SIESTA 5.4.2 was used with PBEsol+U to calculate the density and minimum direct gap of 16 crystals of three elements. The table gives the results. The mean atomic mass is not a calculated result. It follows from the formula.

```
crystal,density (g/cm³),mean atomic mass (u),minimum direct gap (eV)
PbTiO3 (Amm2),8.2,61,2.09
SrHfO3 (I4/mcm),7.7,63,4.09
HfSiO4 (Cmmm),7.4,45,1.69
TaSbO5 (P2/m),7.3,55,0.98
InCuO2 (P6_3/mmc),6.3,53,1.08
SrCu2O2 (I4_1/amd),5.7,49,2.01
TaNbO5 (I4mm),4.5,51,1.14
RbCuO (I4/mmm),4.3,55,1.57
MgZrO3 (P4mm),3.9,33,2.53
NaCuO (I4/mmm),3.8,34,1.65
KCuO (I4/mmm),3.4,40,1.78
MgTiO3 (P4mm),3.3,24,3.59
MgCrO4 (Cmcm),3.2,23,2.60
MgSO4 (Cmcm),3.0,20,5.39
ZrSi2O6 (C222),2.6,27,5.38
Si3SnO8 (R3m),2.3,28,2.81
```

The density ranges from 2.3 g/cm³ for Si3SnO8 to 8.2 g/cm³ for PbTiO3. Crystals with a higher mean atomic mass mostly have a higher density as well. RbCuO and HfSiO4 break the tendency. With 55 u, the mean atomic mass of RbCuO is higher than the 45 u of HfSiO4. Its density, 4.3 g/cm³, is lower than the 7.4 g/cm³ of HfSiO4. RbCuO is less dense than HfSiO4 despite its heavier atoms. The explanation lies in the room they take. Each atom of RbCuO occupies 21.036 Å³. Each atom of HfSiO4 occupies 10.146 Å³. Since density is mass per atom over volume per atom, this settles it. The series NaCuO 3.8 g/cm³, KCuO 3.4 g/cm³, RbCuO 4.3 g/cm³ replaces one element by the next one down its group. The density does not follow one direction.